For 8 crystals that contain molybdenum, the bulk modulus and minimum optical phonon frequency were calculated with LDA using GPAW, and the results are collected below.

\begin{tabular}{lrrr}
\hline
crystal & structure & bulk modulus (GPa) & min. optical phonon at Γ (cm⁻¹) \\
\hline
CaMoS4 & I4\_1/a & 49.75 & 22.3 \\
TaMoC2 & P-3m1 & 348.41 & 142.6 \\
NbMo3 & P4/mmm & 265.93 & 170.8 \\
WMoS4 & P-6m2 & 62.93 & 32.6 \\
MoS2 & P6\_3/mmc & 62.41 & 35.8 \\
TaMoC2 & P-6m2 & 337.10 & 161.5 \\
TaW2Mo & F-43m & 296.65 & 173.6 \\
MoTeSe & P-6m2 & 51.39 & 29.6 \\
\hline
\end{tabular}

The bulk modulus mostly rises along with the minimum optical phonon frequency. NbMo3 and TaMoC2 (P-3m1) go against this: NbMo3 has a minimum optical phonon frequency of 170.8 cm⁻¹ and TaMoC2 (P-3m1) one of 142.6 cm⁻¹, but the bulk modulus is 265.93 GPa for NbMo3 and 348.41 GPa for TaMoC2 (P-3m1), so that of NbMo3 is lower.

Looking at the bulk modulus, CaMoS4 is at the low end of the table with 49.75 GPa and TaMoC2 (P-3m1) at the high end with 348.41 GPa. The 3 crystals that contain tantalum have a mean bulk modulus of 327.39 GPa, the others one of 98.48 GPa.